# The mean nearest-neighbour distance, band gap and Debye temperature of crystals that contain aluminium

The table collects calculated mean nearest-neighbour distance, band gap and Debye temperature for 10 crystals that contain aluminium. The method was r2SCAN, and the program VASP 6.6.1.

```
crystal,mean nearest-neighbour distance (Å),band gap (eV),elastic Debye temperature (K)
AlCdAsSe (R3m),2.4816,1.6,276
Al2InP3 (Imm2),2.3916,1.8,441
Al2Ga2Sb2AsP (Pm),2.4711,0.2,335
AlIn3O4 (Amm2),2.0099,1.8,306
LaSc2AlN4 (P2/m),2.1962,0.7,612
Al2InSb3 (Imm2),2.6975,1.3,260
Sc3AlN (Pm-3m),2.3889,0.0,665
Ba2TaAlO6 (P4/mmm),2.1341,1.3,558
AlAs (zinc blende),2.4580,1.8,407
AlIn3Sb2P2 (Amm2),2.5718,0.4,267
```

As a rule, though not always, the crystals whose mean nearest-neighbour distance is larger are those whose Debye temperature is lower. An exception is Al2InP3: its mean nearest-neighbour distance is larger than that of AlIn3O4 (2.3916 Å against 2.0099 Å), yet its Debye temperature is higher (441 K against 306 K). The comparison of Sc3AlN with Ba2TaAlO6 provides a further case. For Sc3AlN the mean nearest-neighbour distance is 2.3889 Å, which is larger than the 2.1341 Å found for Ba2TaAlO6, and yet the Debye temperature of Sc3AlN, at 665 K, is higher than that of Ba2TaAlO6, at 558 K. The mean Debye temperature is 287 K for the 3 crystals that contain antimony and 466 K for the rest of the table.